Computed formation energy, density and mean nearest-neighbour distance for crystals of three elements

Calculated formation energy, density and mean nearest-neighbour distance for 9 crystals of three elements follow. Method: PBEsol, program: VASP 6.6.1. The mean atomic mass column comes from the chemical formula, not from the calculations.

```
crystal	formation energy (eV/atom)	density (g/cm³)	mean atomic mass (u)	mean nearest-neighbour distance (Å)
CuAgAu (I4mm)	-0.0104	13.6	122.80	2.66
HfRhSn (P-62m)	-0.5918	12.0	133.37	2.71
VWN2 (Imm2)	-0.9487	11.8	65.70	2.11
Ta3NbO8 (C2/m)	-2.6790	9.0	63.65	2.01
NiPdGe2 (Pmc2_1)	-0.4319	8.9	77.59	2.39
CdNiGe8 (C222)	0.1052	6.9	75.21	2.50
ZrNb3O8 (P2/m)	-2.8158	5.8	41.49	2.02
Mg3CdF8 (C2/m)	-3.1953	3.9	28.11	2.00
Li2SnS3 (Cmc2_1)	-0.9096	2.9	38.13	2.38
```

Of all entries, HfRhSn shows the largest mean nearest-neighbour distance (2.71 Å) and Mg3CdF8 the smallest (2.00 Å). The table shows a tendency for mean atomic mass to follow mean nearest-neighbour distance. Crystals with a larger mean nearest-neighbour distance mostly have a higher mean atomic mass. Li2SnS3 and Ta3NbO8 break the pattern. Mean nearest-neighbour distance: 2.38 Å for Li2SnS3, 2.01 Å for Ta3NbO8. Mean atomic mass: 38.13 u for Li2SnS3, 63.65 u for Ta3NbO8, so the mean atomic mass of Li2SnS3 is lower.